For 11 crystals that contain hafnium, mean nearest-neighbour distance, minimum direct gap and effective electron mass were calculated with PBE in GPAW 26.7.0, and the table gives the results.

```
crystal             mean nearest-neighbour distance (Å)  minimum direct gap (eV)  electron mass (mₑ)
HfZnF6 (Fm-3m)                                     2.02                    6.634                 0.6
Mg2HfSiO6 (R3)                                     1.90                    4.834                 0.5
SrHfO3 (P4mm)                                      2.21                    4.046                 0.6
ZrHfGe2O8 (I-4m2)                                  1.84                    3.990                 0.5
BaSrHfSnO6 (I-4)                                   2.22                    3.812                 0.4
ZrHfSn2O8 (Cmm2)                                   2.09                    2.521                 0.4
HfTiO4 (I-4m2)                                     2.00                    2.493                 0.8
BaSrHfTiO6 (Pmmm)                                  2.18                    2.439                 0.7
HfAl2SnO6 (P4/mmm)                                 2.00                    2.233                 0.5
HfAl2CdO6 (P-3m1)                                  1.93                    1.759                 0.3
ZrHfS4 (Pmmn)                                      2.54                    0.830                 0.5
```

The largest mean nearest-neighbour distance is that of ZrHfS4, at 2.54 Å, and the smallest is that of ZrHfGe2O8, at 1.84 Å. In these data, mean nearest-neighbour distance does not follow minimum direct gap in any clear way.